### Densities of selected crystals of space group P6/mmm that contain hydrogen

The following table summarizes calculated densities for 9 crystals of space group P6/mmm that contain hydrogen. The calculations employed PBE as implemented in the unnamed plane-wave code. The mean atomic mass is not a computed quantity but follows directly from the chemical formula.

| crystal | density (g/cm³) | mean atomic mass (u) |
|---|---|---|
| ScH2 | 2.2 | 15.7 |
| LaH | 4.0 | 70.0 |
| BaH4 | 3.2 | 28.3 |
| B2AsH2 | 3.4 | 19.7 |
| ScH5 | 2.1 | 8.3 |
| MoH5 | 4.4 | 16.8 |
| CoSbH4 | 5.3 | 30.8 |
| In3H | 5.5 | 86.4 |
| PtH2 | 11.6 | 65.7 |

The density generally follows the mean atomic mass, being higher in crystals whose mean atomic mass is higher. One departure from the trend concerns LaH and CoSbH4: the mean atomic mass of LaH is higher (70.0 u versus 30.8 u), yet its density (4.0 g/cm³) is lower than that of CoSbH4 (5.3 g/cm³).

Although the atoms of LaH are heavier, it is the less dense of the two because they occupy more space, with a volume per atom of 28.86 Å³ compared with 9.64 Å³ for CoSbH4. Another deviation is found for BaH4 relative to MoH5. Despite a higher mean atomic mass (28.3 u versus 16.8 u), BaH4 has a density of 3.2 g/cm³, which is lower than the 4.4 g/cm³ obtained for MoH5. For BaH4 the volume per atom is 14.56 Å³, whereas for MoH5 it is 6.35 Å³. This difference outweighs the heavier atoms of BaH4, which is consequently the less dense crystal.